### Table: substitution energy, density of states near the Fermi level, distance to the site's neighbours and change in volume per atom of point defects in crystals that contain nickel

Calculated substitution energy, density of states near the Fermi level, distance to the site's neighbours and change in volume per atom for 20 point defects in crystals that contain nickel are tabulated here. Method: r2SCAN, program: unnamed code.

| crystal | crystal structure | defect | substitution energy (eV) | DOS within 0.4 eV of the Fermi level (states/eV per atom) | mean distance to neighbours (Å) | change in volume (%) |
|---|---|---|---|---|---|---|
| CoNi2Si6 | Immm | Cu-doped, cell of 36 atoms | 0.834 | 0.19 | 2.438 | 0.3 |
| NiPdSi2 | Pmn2_1 | Fe-doped, cell of 32 atoms | 0.289 | 0.27 | 2.493 | -1.7 |
| TiCoNiSi6 | P3m1 | Ru-doped, cell of 36 atoms | 0.673 | 0.28 | 2.389 | 1.6 |
| AlGa8Ni6 | R-3 | Zn-doped, cell of 30 atoms | 0.355 | 0.28 | 2.437 | -0.1 |
| Ni2PtIrSi4 | Pm | Al-doped, cell of 32 atoms | 1.615 | 0.28 | 2.633 | 1.5 |
| CoNiSi2 | Pmc2_1 | Ga-doped, cell of 32 atoms | 0.701 | 0.32 | 2.471 | 0.6 |
| NiPdSiGe | P2_1 | Cu-doped, cell of 32 atoms | 0.943 | 0.33 | 2.578 | 0.9 |
| Al6Co3NiRu2 | Pmmm | Ge-doped, cell of 24 atoms | 0.954 | 0.37 | 2.662 | 0.1 |
| HfNi2Si2 | I4/mmm | Al-doped, cell of 25 atoms | 1.014 | 0.41 | 2.405 | 1.3 |
| In2Ni3Se2 | R-3m | Al-doped, cell of 28 atoms | 0.133 | 0.43 | 2.410 | 1.9 |
| HfGaNi | P-62m | Li-doped, cell of 27 atoms | 1.670 | 0.44 | 2.585 | 0.0 |
| Al4Ni3Rh | P4/mmm | Co-doped, cell of 32 atoms | 0.379 | 0.47 | 2.461 | -0.2 |
| Ti2NiPtSi2 | Pmn2_1 | Ag-doped, cell of 24 atoms | 2.765 | 0.50 | 2.730 | 0.7 |
| TiNiSi2 | Pmmm | Fe-doped, cell of 32 atoms | 0.924 | 0.52 | 2.583 | 0.2 |
| ZrNi2Si2 | I4/mmm | Ta-doped, cell of 25 atoms | 1.744 | 0.57 | 2.950 | -1.5 |
| Ni9Sn2Sb | P4/mmm | Pt-doped, cell of 48 atoms | -0.218 | 0.60 | 2.668 | 1.0 |
| NiCu2SnSe4 | I-4 | Bi-doped, cell of 32 atoms | 0.742 | 0.64 | 2.751 | 1.0 |
| TaNi5 | F-43m | Cu-doped, cell of 24 atoms | 0.032 | 0.74 | 2.744 | 0.4 |
| ScNi2 | cubic Laves | Ca-doped, cell of 24 atoms | 1.327 | 0.76 | 2.928 | 1.4 |
| Nb2Ni | I4/mcm | Mo-doped, cell of 24 atoms | 0.359 | 0.99 | 2.970 | -0.7 |

Of all entries, Ag-doped Ti2NiPtSi2 has the highest substitution energy at 2.765 eV, while Pt-doped Ni9Sn2Sb has the lowest at -0.218 eV. This table shows no consistent relation between the distance to the site's neighbours and the substitution energy. Mean substitution energy: 1.454 eV for the 3 crystals that contain titanium, 0.757 eV for the rest.

For each defect: neutral charge, atoms added or removed via the pure elements.